Calculated mean nearest-neighbour distance and formation energy for crystals of space group I4mm that contain selenium

Below are 11 crystals of space group I4mm that contain selenium. Their mean nearest-neighbour distance and formation energy come from calculations with LDA, run in VASP 6.6.1.

```
crystal       mean nearest-neighbour distance (Å)  formation energy (eV/atom)
Ni6SbSe2                                    2.369                      -0.247
InBiSeO2                                    2.384                      -1.199
RbCaLi2Se4                                  2.714                      -1.233
Ge3Sn2TeSe4                                 2.720                      -0.257
RbLi2PbSe4                                  2.741                      -0.823
RbSrLi2Se4                                  2.744                      -1.254
Na4Ag4TeSe2S                                2.770                      -0.585
RbBaLi2Se4                                  2.780                      -1.242
Cd3Sn2TeSe4                                 2.806                      -0.400
Hg3Sn2TeSe4                                 2.830                      -0.236
Sn2Pb3TeSe4                                 2.971                      -0.432
```

For the mean nearest-neighbour distance, the two ends of the range are Sn2Pb3TeSe4 and Ni6SbSe2. Sn2Pb3TeSe4 sits at the top with 2.971 Å, and Ni6SbSe2 sits at the bottom with 2.369 Å. The mean nearest-neighbour distance and the formation energy show no clear relation in this table. The series RbCaLi2Se4 2.714 Å, RbSrLi2Se4 2.744 Å, RbBaLi2Se4 2.780 Å follows one element down its group. Step by step, the mean nearest-neighbour distance rises. Compare RbCaLi2Se4 with Ge3Sn2TeSe4. With a mean nearest-neighbour distance of 2.714 Å and 2.720 Å, the two are close. With a formation energy of -1.233 eV/atom and -0.257 eV/atom, they are not.